**Crystals with the half-Heusler structure: maximum zone-centre phonon frequency without LO shift and net spin moment per atom**

The table lists 13 crystals with the half-Heusler structure. For each, it gives the maximum zone-centre phonon frequency without LO shift and net spin moment per atom. All values were calculated with PBEsol in VASP.

| crystal | max. phonon at Γ, no LO shift (cm⁻¹) | net moment per atom (μB) |
|---|---|---|
| AlCoCu | 313.2 | 0.000 |
| HfCoSi | 271.3 | 0.257 |
| VNiSi | 337.4 | 0.291 |
| NiCuPt | 273.5 | 0.313 |
| CoRuSi | 312.2 | 0.473 |
| AlCoRu | 315.9 | 0.702 |
| MnPtSn | 180.2 | 1.176 |
| HoNiSb | 168.8 | 1.282 |
| MnPtAs | 206.0 | 1.333 |
| MnCoSe | 259.4 | 1.333 |
| MnPtP | 228.6 | 1.333 |
| MnCoTe | 252.2 | 1.333 |
| MnPtSb | 180.6 | 1.335 |

The net spin moment per atom and the maximum zone-centre phonon frequency without LO shift tend to move in opposite directions. A larger net spin moment per atom usually comes with a lower maximum zone-centre phonon frequency without LO shift. AlCoRu and HfCoSi break this trend. AlCoRu has the larger net spin moment per atom of the two, 0.702 μB against 0.257 μB. Yet its maximum zone-centre phonon frequency without LO shift is higher: 315.9 cm⁻¹ against 271.3 cm⁻¹. A similar net spin moment per atom does not mean a similar maximum zone-centre phonon frequency without LO shift. MnCoTe has 1.333 μB and MnPtSb has 1.335 μB. Yet their maximum zone-centre phonon frequency without LO shift values are 252.2 cm⁻¹ and 180.6 cm⁻¹. Among these crystals, MnPtSb has the largest net spin moment per atom. AlCoCu has the smallest one. 6 of the crystals contain manganese. Their mean net spin moment per atom is 1.307 μB. For the others it is 0.474 μB.